The following table gives the lattice parameter b, density and lattice parameter a for 9 crystals of space group Cmmm that contain carbon. Every entry is the result of a PBE calculation performed with CP2K.

```
crystal    b (Å)  density (g/cm³)  a (Å)
Ti2Ta2CN    7.22            10.10  7.084
Zr4CN3      9.28             6.96  6.567
Hf4CN3      9.10            13.49  6.442
Ta3NbC4     8.92            12.79  6.310
TiCO4       6.29             4.00  6.299
TiTa2NbC4   8.89            10.45  6.278
Ta3AlC4     8.84            11.95  6.228
Ti4CN3      8.55             5.23  6.048
PbC3O8      6.29             4.91  4.870
```

The density ranges from 4.00 g/cm³ for TiCO4 to 13.49 g/cm³ for Hf4CN3. There is a tendency, though not a strict one, for the density to increase with the lattice parameter b. A counterexample: Zr4CN3 (lattice parameter b 9.28 Å, density 6.96 g/cm³) and Ta3AlC4 (lattice parameter b 8.84 Å, density 11.95 g/cm³). The lattice parameter b of Zr4CN3 is larger, yet its density is lower. Averaged over the 4 crystals that contain tantalum, the density is 11.32 g/cm³. For the remaining crystals the mean is 6.92 g/cm³. The series Ti4CN3 5.23 g/cm³, Zr4CN3 6.96 g/cm³, Hf4CN3 13.49 g/cm³ differs in a single element, taken from successive rows of one group, and the density grows steadily along it.